Calculations with LDA in SIESTA gave the density of states near the Fermi level and maximum atomic spin moment listed here for 6 point defects in crystals that contain aluminium. Geometries were taken from a prior relaxation with PBEsol.

```
crystal   crystal structure                      defect  DOS within 0.4 eV of the Fermi level (states/eV per atom)  max. spin moment of an atom (μB)
AlFe3                 Fm-3m                      25% Sn                                                      0.964                              2.42
Al5CoW2              P4/mmm  Ga-doped, cell of 32 atoms                                                      0.531                              1.16
AlCo              CsCl type  Ru-doped, cell of 32 atoms                                                      0.659                              0.99
Al2CuRu                Cmme  Co-doped, cell of 32 atoms                                                      0.544                              0.86
Al2Co             CdI2 type                    5.56% Ga                                                      0.675                              0.35
Ti3AlCu6               Amm2                    16.7% Co                                                      0.700                              0.00
```

No clear connection between the maximum atomic spin moment and the density of states near the Fermi level appears in these data. The highest density of states near the Fermi level in the table belongs to AlFe3 with 25% Sn, at 0.964 states/eV per atom, and the lowest to Ga-doped Al5CoW2, at 0.531 states/eV per atom.